Calculated distance to the site's neighbours, change in volume per atom and substitution energy of lead-doped crystals

Calculations with PET-OMat-S in UPET gave distance to the site's neighbours, change in volume per atom and substitution energy for 11 lead-doped crystals. The results are listed below.

| crystal | crystal structure | defect | mean distance to neighbours (Å) | change in volume (%) | substitution energy (eV) |
|---|---|---|---|---|---|
| GaCuTe2 | R3m | Pb-doped, cell of 28 atoms | 3.094 | 5.83 | 0.8 |
| Sr2TaAlO6 | C2/m | Pb-doped, cell of 40 atoms | 2.131 | 4.83 | 8.3 |
| Cu | fcc | Pb-doped, cell of 27 atoms | 2.677 | 4.78 | 1.4 |
| ZnS | zinc blende | Pb-doped, cell of 32 atoms | 2.774 | 3.84 | 1.7 |
| Al3Ru2 | I4/mmm | Pb-doped, cell of 25 atoms | 2.885 | 3.25 | 2.8 |
| FeCo | CsCl type | Pb-doped, cell of 32 atoms | 2.611 | 3.17 | 2.0 |
| MgAl4 | P-1 | Pb-doped, cell of 35 atoms | 3.055 | 1.92 | 0.9 |
| Al2Ga3InN6 | P-4m2 | Pb-doped, cell of 48 atoms | 2.192 | 0.66 | 2.1 |
| LaSbTe | P4/nmm | Pb-doped, cell of 24 atoms | 3.337 | 0.59 | 0.5 |
| LiBi | P4/mmm | Pb-doped, cell of 32 atoms | 3.281 | −0.19 | 0.1 |
| Ba2ZrTiO6 | Fm-3m | Pb-doped, cell of 40 atoms | 2.906 | −0.49 | 4.0 |

The substitution energy is highest for Pb-doped Sr2TaAlO6 (8.3 eV) and lowest for Pb-doped LiBi (0.1 eV). A larger distance to the site's neighbours mostly goes with a lower substitution energy. Pb-doped Ba2ZrTiO6 and Pb-doped Cu break the trend. The distance to the site's neighbours is larger for Pb-doped Ba2ZrTiO6 (2.906 Å) than for Pb-doped Cu (2.677 Å). The substitution energy is higher for Pb-doped Ba2ZrTiO6 (4.0 eV) than for Pb-doped Cu (1.4 eV). Split the table by whether the crystals contain aluminium. The 4 that do have a mean substitution energy of 3.5 eV. The others have a mean of 1.5 eV. Conditions: neutral defects, with atoms exchanged with the pure elements.